## Films with (111) faces and their surface energy and mean nearest-neighbour distance

Calculations with PET-OMat-S in UPET gave the surface energy and mean nearest-neighbour distance of 15 films with (111) faces. The table shows the results.

| crystal | crystal structure | film | surface energy (J/m²) | mean nearest-neighbour distance (Å) |
|---|---|---|---|---|
| YPb3(111) | Cu3Au type | 11.3 Å | 0.3 | 3.2258 |
| Au(111) | fcc | 21.6 Å | 0.6 | 2.9333 |
| Ag3Pd(111) | Cu3Au type | 9.4 Å | 0.8 | 2.8529 |
| TiAl3(111) | Cu3Au type | 9.1 Å | 1.0 | 2.7340 |
| Ti2Ni(111) | antifluorite | 13.3 Å | 1.3 | 2.5035 |
| Pd(111) | fcc | 8.9 Å | 1.3 | 2.7786 |
| FePd3(111) | Cu3Au type | 4.5 Å | 1.4 | 2.5907 |
| NbZn3(111) | Cu3Au type | 4.5 Å | 1.4 | 2.6002 |
| Cu(111) | fcc | 4.1 Å | 1.4 | 2.5446 |
| Mn3Ge(111) | Cu3Au type | 10.4 Å | 1.7 | 2.5568 |
| Ni3Pt(111) | Cu3Au type | 4.2 Å | 1.8 | 2.4905 |
| Fe3Pt(111) | Cu3Au type | 4.2 Å | 1.9 | 2.5433 |
| Fe3Ni(111) | Cu3Au type | 4.0 Å | 2.2 | 2.4529 |
| Fe(111) | bcc | 4.0 Å | 2.7 | 2.3161 |
| Mo(111) | bcc | 8.1 Å | 3.1 | 2.5839 |

- In most cases, a higher surface energy comes with a smaller mean nearest-neighbour distance.
- Mo(111) and Ti2Ni(111) break the pattern. The surface energy is 3.1 J/m² for Mo(111) and 1.3 J/m² for Ti2Ni(111). The mean nearest-neighbour distance is 2.5839 Å for Mo(111) and 2.5035 Å for Ti2Ni(111), so that of Mo(111) is larger.
- We can split the table in two. The 4 crystals that contain iron average 2.0 J/m² in surface energy. The others average 1.3 J/m².